# Transverse speed of sound, Young's modulus and elastic constant C33 in a set of crystals of space group P6/mmm

To get a feel for how such data can be read, we start from a table of 11 crystals of space group P6/mmm. Their transverse speed of sound, Young's modulus and elastic constant C33 were calculated with MACE-MPA-0 in MACE.

| crystal | transverse speed of sound (km/s) | Young's modulus (GPa) | C33 (GPa) |
|---|---|---|---|
| BaLi5 | 2.054 | 17.49 | 19.54 |
| SrGa2 | 2.561 | 75.67 | 60.39 |
| ThAl2 | 2.973 | 147.04 | 87.30 |
| ScZn5 | 2.857 | 129.38 | 180.13 |
| In2Ni3Ag | 2.039 | 91.20 | 183.98 |
| TiCu2 | 2.647 | 134.75 | 225.30 |
| MnIrGe2 | 2.611 | 175.34 | 241.29 |
| GaRh3Ge2 | 2.814 | 178.15 | 299.83 |
| LaRu3As2 | 2.826 | 190.73 | 328.62 |
| TaCo6Ge6 | 2.916 | 213.68 | 396.90 |
| MgCo6Si6 | 3.950 | 233.78 | 435.41 |

If we sort the table by transverse speed of sound, MgCo6Si6 comes out on top with 3.950 km/s, and In2Ni3Ag sits at the bottom with 2.039 km/s. As a rule of thumb for this table, a higher Young's modulus mostly comes with a higher transverse speed of sound, even if not every pair of crystals follows it. Not every pair follows the trend, however. MnIrGe2 has a higher Young's modulus than ScZn5, with 175.34 GPa compared with 129.38 GPa, but its transverse speed of sound of 2.611 km/s is lower than the 2.857 km/s of ScZn5. A second exception comes from LaRu3As2 and ThAl2. Of the two, LaRu3As2 has the higher Young's modulus, 190.73 GPa against 147.04 GPa, yet its transverse speed of sound of 2.826 km/s is lower than the 2.973 km/s of ThAl2.